# Computed lattice parameter c and maximum zone-centre phonon frequency without LO shift for crystals of space group I-42d that contain tellurium

The table below holds the lattice parameter c and maximum zone-centre phonon frequency without LO shift of 8 crystals of space group I-42d that contain tellurium, obtained from PET-MAD-S 1.6 calculations performed in UPET 0.3.1.

| crystal | c (Å) | max. phonon at Γ, no LO shift (cm⁻¹) |
|---|---|---|
| InCuTe2 | 12.4919 | 173 |
| GaAuTe2 | 12.1553 | 197 |
| AlAgTe2 | 12.0639 | 307 |
| ScCuTe2 | 12.4376 | 236 |
| AgInTe2 | 12.7886 | 159 |
| InAuTe2 | 12.8681 | 163 |
| AlAuTe2 | 12.1281 | 308 |
| Ga2GeTe | 11.9279 | 295 |

In most cases, the maximum zone-centre phonon frequency without LO shift is lower where the lattice parameter c is larger. Compared with Ga2GeTe, AlAuTe2 has a larger lattice parameter c, 12.1281 Å against 11.9279 Å, and nevertheless a higher maximum zone-centre phonon frequency without LO shift, 308 cm⁻¹ against 295 cm⁻¹. Going down the group for the varied element, the maximum zone-centre phonon frequency without LO shift decreases at every step (AlAuTe2 308 cm⁻¹, GaAuTe2 197 cm⁻¹, InAuTe2 163 cm⁻¹). AlAuTe2 has the highest maximum zone-centre phonon frequency without LO shift in the table at 308 cm⁻¹, while AgInTe2 has the lowest at 159 cm⁻¹. Although GaAuTe2 and AlAuTe2 share almost the same lattice parameter c (12.1553 Å, 12.1281 Å), their maximum zone-centre phonon frequencies without LO shift differ clearly, at 197 cm⁻¹ and 308 cm⁻¹.